### Volume per atom and density across crystals that contain antimony

For this table we took 12 crystals that contain antimony and ran PET-MAD-S 1.6 calculations in UPET to get their volume per atom and density. Mean atomic mass was taken straight from the formula rather than from the calculations.

```
crystal	structure	mean atomic mass (u)	volume per atom (Å³)	density (g/cm³)
Al5SbAs4	I-4m2	56	24.2	3.8
GaGeSbS4	I-4m2	56	21.3	4.4
Al2Ga2SbAsP2	Cm	57	23.0	4.1
Al5Sb4P	Imm2	65	27.5	3.9
Al2GaSb2As5	Cm	74	25.7	4.8
Ga3Sb2P	Imm2	81	25.7	5.2
In2SbAs	P3m1	107	31.6	5.6
La4SbAs3	Pm-3m	113	30.7	6.1
Sn2Sb2Te5	P1	124	34.1	6.1
Ga4Bi3Sb	P-43m	128	31.3	6.8
AuSbTe2	R3m	143	27.6	8.6
TlSb2	P6/mmm	149	28.8	8.6
```

The 4 crystals that contain aluminium had a mean density of 4.1 g/cm³, compared with 6.4 g/cm³ for the others. Crystals whose density was higher usually had a mean atomic mass that was higher as well, with some exceptions. Take GaGeSbS4 and Al5Sb4P. GaGeSbS4 had a higher density (4.4 g/cm³ vs. 3.9 g/cm³) but a lower mean atomic mass (56 u vs. 65 u), which went against the trend. The lower density of Al5Sb4P compared with GaGeSbS4 came entirely from volume. Its atoms took up 27.5 Å³ each, against 21.3 Å³ for GaGeSbS4, which outweighed their greater mass. These calculations could not show whether every one of these crystals can actually be made. Some exist only on paper.